For 10 crystals of space group P4/nmm, the volume per atom, maximum atomic spin moment and formation energy were calculated with PBE+U. The calculations were run in VASP 6.6.1, and the results are collected in the table.

| crystal | volume per atom (Å³) | max. spin moment of an atom (μB) | formation energy (eV/atom) |
|---|---|---|---|
| GdPdRhSi2 | 17.18 | 6.9 | -0.96 |
| GdNi8Rh2Si2 | 12.84 | 6.9 | -0.40 |
| EuNi2Bi2 | 22.84 | 6.7 | -0.30 |
| CsLaMnO4 | 16.36 | 3.1 | -2.53 |
| BaScCo2O5 | 12.20 | 2.9 | -2.35 |
| CrAg2SiO5 | 12.72 | 2.8 | -1.76 |
| Mg3CrO5 | 11.53 | 2.0 | -2.60 |
| LiScNi2O4 | 10.84 | 1.7 | -1.91 |
| Na2VSiO5 | 12.17 | 1.0 | -2.66 |
| LiLaVO4 | 12.60 | 1.0 | -2.94 |

- Of all crystals in the table, LiLaVO4 has the lowest formation energy (-2.94 eV/atom) and EuNi2Bi2 the highest (-0.30 eV/atom).
- In general, the maximum atomic spin moment is larger where the formation energy is higher.
- An exception is found for CrAg2SiO5 and CsLaMnO4: the formation energy of CrAg2SiO5 is higher (-1.76 eV/atom against -2.53 eV/atom), yet its maximum atomic spin moment is smaller (2.8 μB against 3.1 μB).